For 7 crystals with the hcp structure, the table gives the lattice parameter c, density of states near the Fermi level and mean nearest-neighbour distance calculated with HSE06 in the unnamed code.

```
crystal  c (Å)  DOS within 0.2 eV of the Fermi level (states/eV per atom)  mean nearest-neighbour distance (Å)
Cu        4.24                                                        0.2                                 2.56
Ru        4.22                                                        0.6                                 2.62
Rh        4.35                                                        1.3                                 2.67
Ir        4.41                                                        0.9                                 2.70
Nb        5.22                                                        1.1                                 2.85
Ti        4.64                                                        0.6                                 2.87
In        5.45                                                        0.4                                 3.33
```

Crystals with a larger lattice parameter c mostly have a larger mean nearest-neighbour distance as well. Against the tendency, Cu has a larger lattice parameter c than Ru (4.24 Å against 4.22 Å) and still a mean nearest-neighbour distance that is smaller, 2.56 Å against 2.62 Å.